### Density of states near the Fermi level and distance to the site's neighbours of point defects in crystals that contain tantalum

The table below lists the density of states near the Fermi level and distance to the site's neighbours of 11 point defects in crystals that contain tantalum, all calculated with PBEsol in GPAW.

| crystal | crystal structure | defect | DOS within 0.4 eV of the Fermi level (states/eV per atom) | mean distance to neighbours (Å) |
|---|---|---|---|---|
| TaSiC2 | P3m1 | Al-doped, cell of 36 atoms | 0.274 | 2.0453 |
| Ta2C | CdI2 type | W-doped, cell of 27 atoms | 0.295 | 2.1440 |
| ZrTaC2 | R-3m | 25% W | 0.297 | 2.2104 |
| TaNbC | P3m1 | 16.7% Sc | 0.475 | 2.2551 |
| HfTaC2 | R-3m | 25% Sc | 0.212 | 2.2734 |
| Ta8N5 | P4/mmm | 6.25% Sb | 0.488 | 2.2960 |
| TaS2 | – | Sb-doped, sheet, cell of 36 atoms | 0.408 | 2.5202 |
| Ta3Fe | Fm-3m | V-doped, cell of 32 atoms | 0.818 | 2.6907 |
| Ta2NbIr | Heusler | 25% Pd | 0.646 | 2.7933 |
| TaFe2 | cubic Laves | Nb-doped, cell of 24 atoms | 1.240 | 2.8231 |
| Ta2Si | I4/mcm | 6.25% Hf | 0.586 | 3.0252 |

The density of states near the Fermi level spans the range from 0.212 states/eV per atom for HfTaC2 with 25% Sc to 1.240 states/eV per atom for Nb-doped TaFe2. There is a tendency in the table: a higher density of states near the Fermi level mostly comes with a larger distance to the site's neighbours. The tendency does not hold for W-doped Ta2C and HfTaC2 with 25% Sc. The density of states near the Fermi level of W-doped Ta2C is higher, 0.295 states/eV per atom compared with 0.212 states/eV per atom, but its distance to the site's neighbours, 2.1440 Å, is smaller than that of HfTaC2 with 25% Sc, 2.2734 Å. Of the crystals in the table, 5 contain carbon. Their mean density of states near the Fermi level is 0.311 states/eV per atom, while the others have a mean of 0.698 states/eV per atom.